Calculations with PBEsol, carried out in VASP 6.6.1, yielded the change in volume per atom and maximum gap near the Fermi level of the 17 chlorine-doped crystals shown in the table.

```
crystal     crystal structure                      defect  change in volume (%)  max. gap near the Fermi level (eV)
Mg3ZnTe2S2               Cmm2  Cl-doped, cell of 32 atoms                  1.70                               1.454
BeCd3SeS3                 R3m  Cl-doped, cell of 32 atoms                  0.80                               1.252
Zn2TeSe                 P-4m2  Cl-doped, cell of 32 atoms                  1.15                               0.872
LuY2ScO6                 P3m1  Cl-doped, cell of 30 atoms                 10.01                               3.478
Ca3CdO4                  Cmmm  Cl-doped, cell of 32 atoms                  5.03                               2.282
Mg2ZnCdS4                  Pm  Cl-doped, cell of 32 atoms                  1.89                               1.751
KLaTi2O6               P4/mmm  Cl-doped, cell of 40 atoms                  3.31                               1.958
YScO3                     R32  Cl-doped, cell of 30 atoms                  3.91                               4.079
NaF                 rock salt  Cl-doped, cell of 32 atoms                  5.28                               5.673
Ta2O5                    Pbam  Cl-doped, cell of 28 atoms                  5.62                               2.916
MgZnTe2                  P3m1  Cl-doped, cell of 36 atoms                  0.10                               1.276
LiF                  wurtzite  Cl-doped, cell of 36 atoms                  4.30                               6.546
ZrO2                 P4_2/nmc  Cl-doped, cell of 24 atoms                  7.57                               3.264
In2Se3                   P6_1  Cl-doped, cell of 30 atoms                 −1.94                               0.849
BN                zinc blende  Cl-doped, cell of 32 atoms                  5.98                               2.488
Al2CdS4                spinel  Cl-doped, cell of 28 atoms                  1.03                               1.970
ScTaO4                  I-4m2  Cl-doped, cell of 30 atoms                  2.75                               2.852
```

In most cases, the change in volume per atom is larger where the maximum gap near the Fermi level is larger. An exception is formed by Cl-doped YScO3 and Cl-doped BN: Cl-doped YScO3 has the larger maximum gap near the Fermi level (4.079 eV against 2.488 eV), yet its change in volume per atom is smaller (3.91 % against 5.98 %). A mean maximum gap near the Fermi level of 0.991 eV is found for the 3 crystals that contain selenium. The others average 2.999 eV.